The following table holds the maximum gap near the Fermi level and defect formation energy of 13 point defects in crystals that contain phosphorus. All values come from calculations with PBE in SIESTA 5.4.2.

```
crystal         crystal structure                                                                     defect  max. gap near the Fermi level (eV)  defect formation energy (eV)
LaZnPO                       Pmmn  O interstitial, +0.5% biaxial strain in the (100) plane, cell of 33 atoms                                0.64                         −1.81
GaIn5P6                      P3m1                          Ga-on-In antisite (site 3 of 5), cell of 36 atoms                                0.48                         −0.37
Al2AsP                        R3m                                         P-on-As antisite, cell of 52 atoms                                1.44                         −0.32
Na3Sc3Ag6As4P2               P321                       As vacancy (next to 6 Ag and 3 Na), cell of 35 atoms                                0.44                          1.24
MgMo2P2O10                     P1                                  P vacancy (site 1 of 2), cell of 29 atoms                                1.79                          1.44
P2O5                         Fdd2                                  O vacancy (site 2 of 3), cell of 41 atoms                                3.58                          1.45
Ga2SbP                      P-4m2                                               Sb vacancy, cell of 31 atoms                                0.23                          1.54
K2Be2AsP                    P-6m2                                 Be vacancy (next to 3 P), cell of 23 atoms                                0.27                          1.99
Al2SbP                      P-4m2                                               Sb vacancy, cell of 31 atoms                                0.49                          2.19
AlGa2As2P                    Imm2                                         P-on-Ga antisite, cell of 30 atoms                                0.58                          2.48
Ga2AsP                        R3m                                               As vacancy, cell of 27 atoms                                1.01                          2.92
BP                          I-4m2       B vacancy, +1.6% biaxial strain in the (001) plane, cell of 31 atoms                                0.38                          3.12
GaAlP2                     Pmn2_1                                          Al interstitial, cell of 33 atoms                                0.96                          3.91
```

We find no clear connection between the maximum gap near the Fermi level and the defect formation energy here. The O vacancy in P2O5 has the largest maximum gap near the Fermi level in the table (3.58 eV), and the Sb vacancy in Ga2SbP has the smallest maximum gap near the Fermi level (0.23 eV). Grouping the 3 crystals that contain oxygen gives a mean maximum gap near the Fermi level of 2.00 eV. Outside this group the mean is 0.63 eV. We treat all defects as neutral and compute their energies for atoms exchanged with the pure elements.